Calculated values of the defect formation energy, outward shift of the neighbours and maximum shift of a host atom for 14 point defects in crystals that contain sulfur are summarized below. The calculations used PET-MAD-S 1.6 as implemented in UPET.

```
crystal     crystal structure                                                                  defect  defect formation energy (eV)  mean outward shift of neighbours (Å)  max. shift of a host atom (Å)
ZrHfGe2S2                P4mm                                            Zr vacancy, cell of 23 atoms                         3.904                                  0.01                           0.09
Cd4Te2SeS                  Pm                                      Te-on-S antisite, cell of 32 atoms                         0.334                                  0.22                           0.23
Cd4PbS5                  C2/m                     S vacancy (next to 4 Cd and 2 Pb), cell of 29 atoms                         2.552                                  0.10                           0.22
TiSeS                       –                                     Se vacancy, sheet, cell of 35 atoms                         1.094                                  0.36                           0.37
LiZr4CuS8               F-43m                     S vacancy (next to 1 Li and 3 Zr), cell of 27 atoms                         4.201                                  0.71                           1.79
Hf2CS                    R-3m                                      Hf-on-S antisite, cell of 28 atoms                         8.861                                  0.02                           0.29
Cd2SeS                 P4/mmm                                             S vacancy, cell of 31 atoms                         1.938                                  0.19                           0.19
MgZnSeS                  P3m1                     Zn vacancy (next to 3 S and 1 Se), cell of 47 atoms                         4.223                                 -0.02                           0.19
TaSnS2               P6_3/mmc                                             S vacancy, cell of 31 atoms                         4.102                                 -0.02                           0.06
KCu4S3                 P4/mmm                                            Cu vacancy, cell of 31 atoms                         0.390                                 -0.06                           0.14
PtS                  P4_2/mmc  Pt vacancy, −0.75% biaxial strain in the (001) plane, cell of 31 atoms                         0.998                                 -0.04                           0.10
Pt2SnSe3S3                  –                       Se vacancy (site 3 of 3), sheet, cell of 26 atoms                         1.998                                  0.09                           0.25
MgCdSeS                  P3m1                                      Se-on-S antisite, cell of 36 atoms                         0.277                                  0.09                           0.10
PbSnS2                   R-3m                                     Sn-on-Pb antisite, cell of 28 atoms                         0.555                                 -0.06                           0.06
```

A larger maximum shift of a host atom is mostly accompanied by a larger outward shift of the neighbours in this set, though not in every case. An example that departs from the trend is the Hf-on-S antisite in Hf2CS. Its maximum shift of a host atom of 0.29 Å lies above the 0.19 Å of the S vacancy in Cd2SeS, yet its outward shift of the neighbours is smaller: 0.02 Å against 0.19 Å. The defects are neutral, and their energies are given for atoms exchanged with the pure elements.